### Computed minimum direct gap, ionisation energy, mean nearest-neighbour distance and energy above the bulk for single layers

The table lists the minimum direct gap, ionisation energy, mean nearest-neighbour distance and energy above the bulk of 10 single layers, calculated with PBE+D3(BJ) in VASP 6.6.1.

| crystal | minimum direct gap (eV) | ionisation energy (eV) | mean nearest-neighbour distance (Å) | energy above the bulk (J/m²) |
|---|---|---|---|---|
| SbPO4 | 4.5 | 6.7 | 1.6263 | 0.6 |
| HfSnS4 | 1.0 | 6.5 | 2.5513 | 0.3 |
| Bi2SbAsTe5Se | 0.8 | 5.0 | 2.9436 | 0.5 |
| HfSn2Se5S | 0.8 | 5.8 | 2.6420 | 0.4 |
| Mo2SeS3 | 1.7 | 5.7 | 2.4206 | 0.5 |
| Pt5Se8S2 | 1.3 | 5.6 | 2.4723 | 0.6 |
| CdSbSe3 | 0.9 | 5.7 | 2.5811 | 0.3 |
| ZrSn2S6 | 1.4 | 6.6 | 2.5682 | 0.3 |
| TaReS4 | 1.6 | 5.7 | 2.4044 | 0.5 |
| YBiI6 | 3.1 | 6.5 | 3.0355 | 0.2 |

With 3.0355 Å, YBiI6 shows the largest mean nearest-neighbour distance. SbPO4 shows the smallest, with 1.6263 Å. A larger mean nearest-neighbour distance mostly goes with a lower energy above the bulk. Compared with HfSnS4, Bi2SbAsTe5Se has a larger mean nearest-neighbour distance, 2.9436 Å against 2.5513 Å, and nevertheless a higher energy above the bulk, 0.5 J/m² against 0.3 J/m².